Surface energy and mean nearest-neighbour distance of films that contain silicon

Below are calculated values of the surface energy and mean nearest-neighbour distance for 11 films that contain silicon, obtained with PET-OMat-S in UPET.

| crystal | crystal structure | film | surface energy (J/m²) | mean nearest-neighbour distance (Å) |
|---|---|---|---|---|
| GdScSi2(010) | Amm2 | 12.5 Å | 1.36 | 2.65 |
| SrSi2(001) | P4_332 | 6.5 Å | 0.72 | 2.65 |
| ZrHfSi2(001) | P2_1/c | 12.2 Å | 2.00 | 2.57 |
| HgRu2Si(110) | P4/mmm | 4.1 Å | 1.54 | 2.56 |
| RuSi(110) | CsCl type | 8.2 Å | 1.56 | 2.49 |
| TiVSi4(110) | F222 | 6.1 Å | 2.32 | 2.44 |
| CoAuSi2(100) | Pmn2_1 | 5.2 Å | 1.18 | 2.28 |
| SnGeSiC(11-20) | P3m1 | 5.6 Å | 0.88 | 2.06 |
| SiGePbC(11-20) | R3m | 3.8 Å | 0.75 | 2.04 |
| Si5GeC2(010) | Cm | 3.5 Å | 1.02 | 1.92 |
| SiGeN2O(100) | P2_1 | 14.5 Å | 1.67 | 1.70 |

Within this table, the surface energy and the mean nearest-neighbour distance show no clear relation to each other. At one end of the range sits TiVSi4(110), whose surface energy is 2.32 J/m², and at the other end sits SrSi2(001), with 0.72 J/m².